### Computed volume per atom and density for crystals of space group P6_3/mmc that contain antimony

The table below has 10 crystals of space group P6_3/mmc that contain antimony in it. The columns are volume per atom and density. None of it is measured. It all comes from PBEsol runs in the unnamed plane-wave code.

| crystal | volume per atom (Å³) | density (g/cm³) |
|---|---|---|
| Na3Sb | 28.88 | 2.74 |
| NaSb | 35.75 | 3.36 |
| LiGaSb | 20.27 | 5.42 |
| CaCuSb | 22.54 | 5.54 |
| Ba2Mn2Sb2O | 26.19 | 5.83 |
| SrCuSb | 25.17 | 6.00 |
| Ti3Sb | 17.11 | 6.44 |
| Nb2SbC | 15.52 | 8.55 |
| ZrNi2Sb | 15.50 | 8.85 |
| Ni3Sb | 12.43 | 9.95 |

The density runs from 2.74 g/cm³ for Na3Sb up to 9.95 g/cm³ for Ni3Sb. Put the volume per atom next to the density. Mostly, when one goes up, the other goes down. Here's an exception. The volume per atom of Ba2Mn2Sb2O, 26.19 Å³, is larger than the 20.27 Å³ of LiGaSb. Even so, the density of Ba2Mn2Sb2O is higher: 5.83 g/cm³, where LiGaSb has 5.42 g/cm³. Here is the reason Ba2Mn2Sb2O beats LiGaSb in density. The atoms of Ba2Mn2Sb2O are heavier on average, 92.0 u versus 66.1 u. Its volume per atom is larger, yes. But the mass term wins.